I calculated the density, transverse speed of sound and Young's modulus of 8 crystals that contain tellurium with PET-MAD-S 1.6 in UPET 0.3.1. The results are in the table.

| crystal | density (g/cm³) | transverse speed of sound (km/s) | Young's modulus (GPa) |
|---|---|---|---|
| Cd10Te8SeS (Pm) | 5.591 | 1.51 | 34.6 |
| Ca3SnTe4 (Pm-3m) | 4.805 | 2.34 | 65.0 |
| MgCd4Te5 (R3m) | 5.291 | 1.36 | 27.0 |
| Zn3Cd4Te7 (Imm2) | 5.670 | 1.72 | 44.4 |
| Zn4Te2SeS (Cm) | 5.267 | 2.25 | 68.9 |
| Hg5TeS4 (I-4m2) | 7.509 | 1.32 | 36.1 |
| Mg2ZnCd2Hg3Te8 (Cm) | 5.986 | 1.51 | 36.5 |
| Cu2GeTe3 (Imm2) | 5.998 | 1.94 | 59.3 |

Crystals with a higher Young's modulus mostly have a higher transverse speed of sound as well, though not without exceptions. An exception is Zn4Te2SeS: its Young's modulus is higher than that of Ca3SnTe4 (68.9 GPa against 65.0 GPa), yet its transverse speed of sound is lower (2.25 km/s against 2.34 km/s). For the 4 crystals that contain cadmium, the transverse speed of sound averages 1.52 km/s. The remaining crystals average 1.96 km/s. Ca3SnTe4 has the highest transverse speed of sound in the table (2.34 km/s). The lowest transverse speed of sound belongs to Hg5TeS4 (1.32 km/s).